# How films with (010) faces compare in band gap, ionisation energy and electron affinity

What follows are the calculated band gap, ionisation energy and electron affinity of 7 films with (010) faces. The method was PBEsol, and the program was SIESTA 5.4.2. The geometries used here were relaxed in advance with PBE.

```
crystal          crystal structure              film  band gap (eV)  ionisation energy (eV)  electron affinity (eV)
SiGe(010)                     Imm2  17.8 Å, H-capped          0.843                   4.366                     3.5
Ge2BiSbTe5(010)                 Cm             6.2 Å          0.824                   4.679                     3.9
Si2GeSnC2(010)                  Cm             7.0 Å          0.224                   4.712                     4.5
AlGa5P6(010)                    Cm            11.7 Å          1.082                   5.266                     4.2
Ga2S3(010)                      Cc             6.6 Å          2.001                   5.983                     4.0
YTaO4(010)                    P2/c            11.1 Å          4.018                   7.396                     3.4
CaF2(010)                     Pnma             3.6 Å          8.001                   9.025                     1.0
```

The electron affinity spans a range from 1.0 eV for CaF2(010) to 4.5 eV for Si2GeSnC2(010). In most cases, the crystals with the larger electron affinity show the smaller band gap.

AlGa5P6(010) and Ge2BiSbTe5(010) break the pattern. The electron affinity of AlGa5P6(010), 4.2 eV, is larger than the 3.9 eV of Ge2BiSbTe5(010). Even so, its band gap is larger: 1.082 eV against 0.824 eV. A similar case involves Ga2S3(010) and SiGe(010). Here Ga2S3(010) has the larger electron affinity of the two, 4.0 eV compared with 3.5 eV. But its band gap, 2.001 eV, is larger than the 0.843 eV found for SiGe(010).